Listed below are 11 films that contain hafnium with their density of states near the Fermi level and work function. All values were computed with optB86b-vdW using VASP 6.6.1. All calculations use structures previously relaxed with PBEsol.

```
crystal	crystal structure	film	DOS within 0.2 eV of the Fermi level (states/eV per atom)	work function (eV)
HfNb2B6(11-20)	–	9 Å, Hf at the surface	0.141	4.62
HfTa2Si4Ge2(001)	C222	13.4 Å	0.496	4.42
Lu3Hf2(0001)	–	13 Å, Hf at the surface	1.962	4.28
ZrHfCu(001)	–	11 Å, Hf at the surface	1.354	4.21
ZrHfAg(001)	–	12 Å, Hf at the surface	1.552	4.02
HfPtGe2(010)	Pmn2_1	11.5 Å	0.539	4.02
HfTiSi2(010)	P2_1/m	7.4 Å	0.615	3.96
HfWO4(100)	Pmmm	7.6 Å	0.275	3.75
HfMnAl2Ge2(100)	–	8 Å, Hf at the surface	0.534	3.70
Zr2HfN3(001)	Immm	19.3 Å	0.395	3.25
HfTi2CN2(010)	Imm2	8.7 Å	0.290	3.20
```

Sorting by work function does not bring the values of density of states near the Fermi level into any recognizable order. Lu3Hf2(0001) has the highest density of states near the Fermi level in the table, 1.962 states/eV per atom. The lowest is that of HfNb2B6(11-20), 0.141 states/eV per atom.